For 9 point defects in crystals that contain gallium, the maximum gap near the Fermi level and distance to the site's neighbours given here were computed at the PBEsol level using VASP 6.6.1.

\begin{tabular}{lrrrr}
\hline
crystal & crystal structure & defect & max. gap near the Fermi level (eV) & mean distance to neighbours (Å) \\
\hline
Al4GaInN6 & P3m1 & C-doped, cell of 36 atoms & 1.40 & 1.97 \\
Al5GaAs2P4 & Cm & 8.33\% C & 1.37 & 2.00 \\
Ga2AsP & Cm & 12.5\% Si & 0.68 & 2.38 \\
Al3Ga3As4P2 & P3m1 & 11.1\% Si & 0.67 & 2.35 \\
Sc3GaIn2N6 & P3m1 & Ti-doped, cell of 36 atoms & 0.67 & 2.16 \\
GaIn4P5 & R3m & 6.67\% Si & 0.65 & 2.48 \\
GaInAsP & R3m & Pb-doped, cell of 28 atoms & 0.45 & 2.75 \\
Ga3InN4 & P3m1 & 8.33\% Ge & 0.31 & 1.93 \\
GaInN2 & Cm & 16.7\% Cd & 0.24 & 2.20 \\
\hline
\end{tabular}

Within this table, knowing the distance to the site's neighbours of a crystal gives little indication of its maximum gap near the Fermi level.